### Results for crystals that contain calcium: formation energy and maximum atomic spin moment

I ran PBE calculations in VASP 6.6.1 for 12 crystals that contain calcium, and the table gives their formation energy and maximum atomic spin moment.

| crystal | structure | formation energy (eV/atom) | max. spin moment of an atom (μB) |
|---|---|---|---|
| Ca2Ni12As7 | P-6 | -0.47 | 0.00 |
| CaFeOs2C4 | Cmcm | 0.78 | 0.00 |
| CaLu2Ga8Co3 | Immm | -0.45 | 0.01 |
| Ca2MnSi3 | P6/mmm | 0.45 | 3.78 |
| CaNiAs | I4_1md | -0.82 | 0.00 |
| Ca2Mn6As5 | I4/mmm | -0.41 | 2.24 |
| Ca3Mn2Zn2As4 | C2/m | -0.54 | 3.35 |
| CaCoAgAs2 | I-4m2 | -0.32 | 1.23 |
| CaNi2Ag | I4_1/amd | -0.02 | 0.00 |
| CaFe4CuO8 | R3m | -1.37 | 3.52 |
| CaBeCoGe2 | P4/nmm | -0.32 | 0.00 |
| BaCaRu2O6 | Imm2 | -1.75 | 1.35 |

In this table, the formation energy and the maximum atomic spin moment show no clear relation. Crystals that contain manganese (3 of them) average 3.12 μB in maximum atomic spin moment, while the others average 0.68 μB.